Formation energy and effective electron mass of crystals of space group R3c

The table below lists the formation energy and effective electron mass of 11 crystals of space group R3c, which we calculate with PBEsol in VASP.

| crystal | formation energy (eV/atom) | electron mass (mₑ) |
|---|---|---|
| ZrMnO3 | -2.60 | 2.16 |
| InBiC3N6 | 0.09 | 1.28 |
| Ag3SbO3 | -0.56 | 1.23 |
| AgNbO3 | -1.93 | 1.05 |
| K3NbSe4 | -1.06 | 1.03 |
| GaBiO3 | -1.61 | 0.61 |
| LiSbS3 | -0.40 | 0.53 |
| NaTaS3 | -0.95 | 0.52 |
| ZrZnO3 | -2.64 | 0.48 |
| Ag3SbS3 | -0.13 | 0.41 |
| ZnSnO3 | -1.63 | 0.19 |

- At the top of the range for formation energy stands InBiC3N6 with 0.09 eV/atom. At the bottom stands ZrZnO3 with -2.64 eV/atom.
- Across the table, formation energy and effective electron mass vary without a clear pattern between them.
- ZrMnO3 and ZrZnO3 have nearly the same formation energy (-2.60 eV/atom and -2.64 eV/atom), but clearly different effective electron masses (2.16 mₑ and 0.48 mₑ).
- A mean formation energy of -1.83 eV/atom holds for the 6 crystals that contain oxygen, against -0.49 eV/atom for the remaining ones.